The table lists maximum zone-centre phonon frequency without LO shift, Debye temperature and Young's modulus for 18 crystals of two elements, calculated at the PET-OMat-S level with UPET. Values of mean atomic mass come from the chemical formula rather than from the calculations.

| crystal | mean atomic mass (u) | max. phonon at Γ, no LO shift (cm⁻¹) | elastic Debye temperature (K) | Young's modulus (GPa) |
|---|---|---|---|---|
| Cu2Pb (I4/mmm) | 111.4 | 176 | 144.86 | 36.90 |
| CoAu3 (Cu3Au type) | 162.5 | 152 | 148.81 | 58.48 |
| Zn3In2 (R-3m) | 85.2 | 188 | 169.45 | 35.32 |
| MnAu (CsCl type) | 126.0 | 158 | 195.14 | 76.15 |
| Ga3Sn (Cm) | 82.0 | 212 | 206.55 | 48.20 |
| LiAg2 (CdI2 type) | 74.2 | 359 | 209.21 | 50.69 |
| TaW (Cmmm) | 182.4 | 186 | 260.58 | 193.68 |
| Fe2Te3 (P-31c) | 98.9 | 236 | 266.40 | 98.78 |
| GaAs (wurtzite) | 72.3 | 252 | 314.18 | 93.27 |
| PtRh7 (Fmm2) | 114.4 | 235 | 337.34 | 215.40 |
| ZnO (P4_2/mnm) | 40.7 | 553 | 370.15 | 95.67 |
| SiGe3 (P-4m2) | 61.5 | 382 | 380.44 | 115.56 |
| W3Mo5 (Cmm2) | 128.9 | 247 | 399.62 | 319.15 |
| Al5Ni2 (C2/m) | 36.0 | 377 | 432.12 | 110.66 |
| CrCo2 (I4/mmm) | 56.6 | 275 | 531.34 | 272.46 |
| Si5Ge (P3m1) | 35.5 | 493 | 543.07 | 141.48 |
| Fe4B3 (C2/c) | 36.5 | 745 | 722.60 | 353.77 |
| TiC (rock salt) | 29.9 | 466 | 873.61 | 395.04 |

Where the Young's modulus is higher, the Debye temperature is mostly higher too. TaW and ZnO go against this tendency: TaW has the higher Young's modulus (193.68 GPa against 95.67 GPa), yet its Debye temperature is lower (260.58 K against 370.15 K). The Young's modulus ranges from 35.32 GPa for Zn3In2 to 395.04 GPa for TiC.